The following table gives gap between filled and empty levels and defect formation energy for each of 8 point defects in crystals that contain selenium, as calculated at the PBE+D3(BJ) level in VASP.

```
crystal       crystal structure                                                                  defect  gap between filled and empty levels (eV)  defect formation energy (eV)
Ga8TeSe7                   P3m1                              Ga vacancy (site 2 of 8), cell of 47 atoms                                     0.000                         2.465
Mo4SeS7                    P3m1                       Se-on-Mo antisite (site 2 of 4), cell of 48 atoms                                     0.000                         6.157
Bi2Sb2Te3Se3                R3m                              Sb vacancy (site 2 of 2), cell of 29 atoms                                     0.000                         2.264
Al6Se5S                      Cm                              Al vacancy (site 6 of 6), cell of 35 atoms                                     0.000                         2.392
Bi2Se3                     Pnma                              Se vacancy (site 2 of 3), cell of 39 atoms                                     0.107                         1.062
ZrHfSe4                   P-3m1                                     Hf-on-Zr antisite, cell of 24 atoms                                     0.122                         0.018
HfSe2                 CdI2 type  Hf vacancy, −0.5% biaxial strain in the (0001) plane, cell of 26 atoms                                     0.450                         2.124
Ga2In2SeS3                 P3m1                                        S interstitial, cell of 33 atoms                                     0.847                         1.361
```

The gap between filled and empty levels and the defect formation energy tend to move in opposite directions: a larger gap between filled and empty levels usually comes with a lower defect formation energy. An exception is found in the Hf vacancy in HfSe2 and the Se vacancy in Bi2Se3. The gap between filled and empty levels is 0.450 eV for the Hf vacancy in HfSe2 and 0.107 eV for the Se vacancy in Bi2Se3, so the Hf vacancy in HfSe2 has the larger gap between filled and empty levels, while its defect formation energy, 2.124 eV, is higher than that of the Se vacancy in Bi2Se3, 1.062 eV. A further exception appears for the S interstitial in Ga2In2SeS3 and the Hf-on-Zr antisite in ZrHfSe4. Here the S interstitial in Ga2In2SeS3 has a larger gap between filled and empty levels, 0.847 eV compared with 0.122 eV, but a defect formation energy that is higher, 1.361 eV compared with 0.018 eV. Each defect is taken as neutral, and its energy is computed for atoms exchanged with the pure elements.